### Volume per atom, effective electron mass and minimum direct gap across crystals of space group Imm2

The table below lists 8 crystals of space group Imm2 with their volume per atom, effective electron mass and minimum direct gap, all of them calculated with PBEsol in VASP.

```
crystal,volume per atom (Å³),electron mass (mₑ),minimum direct gap (eV)
CaSi6N8,11.75,1.46,3.48
Na2LiN3O6,12.20,4.06,2.26
BaCaTi2O6,12.25,0.89,2.27
Al7As2P3N2,17.50,0.19,0.31
Si11Ge3,20.56,0.28,0.37
Zn5Te2Se3,24.51,0.08,0.77
Zn3Te2Se,26.00,0.08,1.03
Cd3Pb2SeS4,29.03,1.18,1.09
```

The 3 crystals that contain nitrogen have a mean effective electron mass of 1.90 mₑ, while the others average 0.50 mₑ. The effective electron mass and the minimum direct gap go the same way on the whole, in that the larger the one, the larger the other, as a rule rather than without fail. Compare Si11Ge3 with Zn3Te2Se. The effective electron mass is larger for Si11Ge3 (0.28 mₑ against 0.08 mₑ), but the minimum direct gap of Si11Ge3 is smaller (0.37 eV against 1.03 eV).